## Table of Young's modulus, Debye temperature, volume per atom and bulk modulus for crystals that contain germanium

Below are the Young's modulus, Debye temperature, volume per atom and bulk modulus of 11 crystals that contain germanium. The values come from PET-OMat-S calculations done in UPET 0.3.1, not from measurement.

| crystal | Young's modulus (GPa) | elastic Debye temperature (K) | volume per atom (Å³) | bulk modulus (GPa) |
|---|---|---|---|---|
| TaW2Ge6 (C222) | 228.14 | 369.89 | 15.8 | 159 |
| Ti3Co2PtSi2Ge (Amm2) | 212.53 | 449.70 | 14.0 | 172 |
| ZrTi3Si4Ge4 (C222) | 207.11 | 513.46 | 15.8 | 119 |
| W5Ge3 (P6_3/mcm) | 162.52 | 265.84 | 15.6 | 216 |
| Si5Ge (P3m1) | 141.48 | 543.07 | 20.9 | 82 |
| BeGeAs2 (I-42d) | 117.95 | 387.51 | 20.3 | 67 |
| Si5Ge6Sn (Cm) | 113.52 | 387.32 | 23.1 | 66 |
| TiIrGe2 (Pmn2_1) | 109.83 | 267.96 | 16.4 | 140 |
| ZrTiGe2 (Pmma) | 106.35 | 312.63 | 17.9 | 111 |
| MnGeS2 (C2/m) | 90.53 | 362.22 | 18.6 | 62 |
| Li2CdGeTe4 (I-42m) | 30.80 | 167.84 | 31.9 | 26 |

In most cases, the crystal with the higher bulk modulus has the smaller volume per atom. Against the tendency, the volume per atom of Si5Ge is larger than that of MnGeS2 (20.9 Å³ against 18.6 Å³), even though Si5Ge has the higher bulk modulus (82 GPa against 62 GPa).

The calculations do not establish that all of these crystals can be made, and a few of them exist only on paper.